Arsenic vacancies in crystals that contain arsenic compared by maximum shift of a host atom and defect formation energy

The table below lists the calculated maximum shift of a host atom and defect formation energy of 8 arsenic vacancies in crystals that contain arsenic. All values were obtained with PBE in VASP.

```json
[
  {"crystal": "In2SbAs", "crystal structure": "R-3m", "defect": "As vacancy, cell of 27 atoms", "max. shift of a host atom (Å)": 0.37, "defect formation energy (eV)": 0.46},
  {"crystal": "Ga5Sb2As3", "crystal structure": "Cm", "defect": "As vacancy (site 1 of 3), cell of 29 atoms", "max. shift of a host atom (Å)": 0.80, "defect formation energy (eV)": 2.88},
  {"crystal": "Sb2As2Te5Se", "crystal structure": "Cm", "defect": "As vacancy (next to 6 Te), cell of 29 atoms", "max. shift of a host atom (Å)": 0.38, "defect formation energy (eV)": 1.00},
  {"crystal": "BaPd2As2", "crystal structure": "I4/mmm", "defect": "As vacancy, cell of 24 atoms", "max. shift of a host atom (Å)": 0.61, "defect formation energy (eV)": 0.87},
  {"crystal": "AlGa2As3", "crystal structure": "P3m1", "defect": "As vacancy (next to 4 Ga), cell of 23 atoms", "max. shift of a host atom (Å)": 0.55, "defect formation energy (eV)": 2.90},
  {"crystal": "Al4GaAs5", "crystal structure": "R3m", "defect": "As vacancy (site 2 of 5), cell of 29 atoms", "max. shift of a host atom (Å)": 0.35, "defect formation energy (eV)": 3.76},
  {"crystal": "AlIn2As3", "crystal structure": "I-4m2", "defect": "As vacancy (next to 2 Al and 2 In), cell of 29 atoms", "max. shift of a host atom (Å)": 0.58, "defect formation energy (eV)": 2.96},
  {"crystal": "CaAgAs", "crystal structure": "P-62m", "defect": "As vacancy (next to 6 Ag and 3 Ca), cell of 26 atoms", "max. shift of a host atom (Å)": 0.14, "defect formation energy (eV)": 2.10}
]
```

In this table, the maximum shift of a host atom and the defect formation energy show no clear relation to each other. Among these crystals, the As vacancy in Ga5Sb2As3 has the largest maximum shift of a host atom (0.80 Å), while the As vacancy in CaAgAs has the smallest (0.14 Å). The defect energies are for neutral defects, with atoms exchanged with the pure elements.